Calculated ionisation energy and electron affinity for films with (110) faces

For this part of the report we calculated the ionisation energy and electron affinity of 15 films with (110) faces using PBEsol in the unnamed plane-wave code, and the results are collected in the table.

<table>
<tr><th>crystal</th><th>crystal structure</th><th>film</th><th>ionisation energy (eV)</th><th>electron affinity (eV)</th></tr>
<tr><td>C(110)</td><td>diamond</td><td>18.9 Å, H-capped</td><td>2.949</td><td>0.95</td></tr>
<tr><td>ZrO2(110)</td><td>P2_1/c</td><td>7.3 Å</td><td>6.057</td><td>2.28</td></tr>
<tr><td>ZnTe(110)</td><td>zinc blende</td><td>17.3 Å</td><td>5.126</td><td>3.57</td></tr>
<tr><td>AlN(110)</td><td>zinc blende</td><td>4.6 Å</td><td>5.221</td><td>3.60</td></tr>
<tr><td>SiO2(110)</td><td>rutile</td><td>14.8 Å</td><td>7.904</td><td>4.01</td></tr>
<tr><td>GaAlSb2(110)</td><td>I-42d</td><td>17.4 Å</td><td>4.654</td><td>4.13</td></tr>
<tr><td>GaN(110)</td><td>zinc blende</td><td>8.1 Å</td><td>5.801</td><td>4.27</td></tr>
<tr><td>AlGaInAs3(110)</td><td>C222_1</td><td>16.5 Å</td><td>4.731</td><td>4.36</td></tr>
<tr><td>PtSnTe4(110)</td><td>Imma</td><td>5.7 Å</td><td>4.895</td><td>4.40</td></tr>
<tr><td>GaAlAs2(110)</td><td>I-42d</td><td>14.0 Å</td><td>5.128</td><td>4.42</td></tr>
<tr><td>HgTe(110)</td><td>zinc blende</td><td>11.6 Å</td><td>4.827</td><td>4.45</td></tr>
<tr><td>AgGaS2(110)</td><td>I-42d</td><td>18.0 Å</td><td>5.866</td><td>4.51</td></tr>
<tr><td>BeSnP2(110)</td><td>I-42d</td><td>7.6 Å</td><td>5.265</td><td>4.65</td></tr>
<tr><td>ZnO(110)</td><td>P4_2/mnm</td><td>13.7 Å</td><td>5.979</td><td>4.99</td></tr>
<tr><td>TaAgS3(110)</td><td>Cmcm</td><td>9.7 Å</td><td>5.381</td><td>5.17</td></tr>
</table>

The largest electron affinity we found belongs to TaAgS3(110), at 5.17 eV. The smallest belongs to C(110), at 0.95 eV. Knowing the ionisation energy of a crystal in this table does not tell us much about its electron affinity. ZrO2(110) and ZnO(110) have nearly the same ionisation energy (6.057 eV and 5.979 eV), but their electron affinities are clearly different (2.28 eV and 4.99 eV).